Band gaps of crystals of space group Fmm2

Below are calculated values of band gaps for 6 crystals of space group Fmm2. The calculations used PBEsol+D3 in GPAW 26.7.0. The geometries used here come from an earlier relaxation with PBE. The column of mean atomic mass comes from the formula, not from the calculations.

```
crystal     band gap (eV)  mean atomic mass (u)
Cs2SnI3Cl3           0.79                 96.84
In2B2As3P            0.00                 63.38
Al2Ga2P3N            1.03                 37.54
Cs2SnI3Br3           0.50                111.66
In2B2AsP3            0.00                 52.39
Be6BiAsP2            0.00                 39.99
```

These data show no clear trend of band gap with mean atomic mass. The mean band gap is 0.00 eV for the 3 crystals that contain arsenic. It is 0.77 eV for the remaining ones.